### Crystals of space group C2/m: computed minimum optical phonon frequency, maximum zone-centre phonon frequency without LO shift and mean nearest-neighbour distance

Listed are 6 crystals of space group C2/m with their minimum optical phonon frequency, maximum zone-centre phonon frequency without LO shift and mean nearest-neighbour distance, all calculated with PET-OMAD-S as implemented in UPET 0.3.1.

| crystal | min. optical phonon at Γ (cm⁻¹) | max. phonon at Γ, no LO shift (cm⁻¹) | mean nearest-neighbour distance (Å) |
|---|---|---|---|
| HfMoN2O2 | -117 | 928.5 | 1.917 |
| Y6AlInN8 | -67 | 603.2 | 2.322 |
| GaAlSb2 | -33 | 259.2 | 2.797 |
| Cd2PdPt | 89 | 203.3 | 2.785 |
| Na2Ag3Cl5 | 43 | 198.8 | 2.727 |
| Tl2PbSe3 | 24 | 121.8 | 2.980 |

A higher maximum zone-centre phonon frequency without LO shift generally goes with a smaller mean nearest-neighbour distance across these crystals. The tendency does not hold for GaAlSb2 and Na2Ag3Cl5. With a higher maximum zone-centre phonon frequency without LO shift (259.2 cm⁻¹ against 198.8 cm⁻¹), GaAlSb2 still has a larger mean nearest-neighbour distance (2.797 Å against 2.727 Å). The mean nearest-neighbour distance ranges from 1.917 Å for HfMoN2O2 to 2.980 Å for Tl2PbSe3.

The table reports imaginary phonon frequencies as negative numbers. Any negative entry marks the structure as unstable in its current form.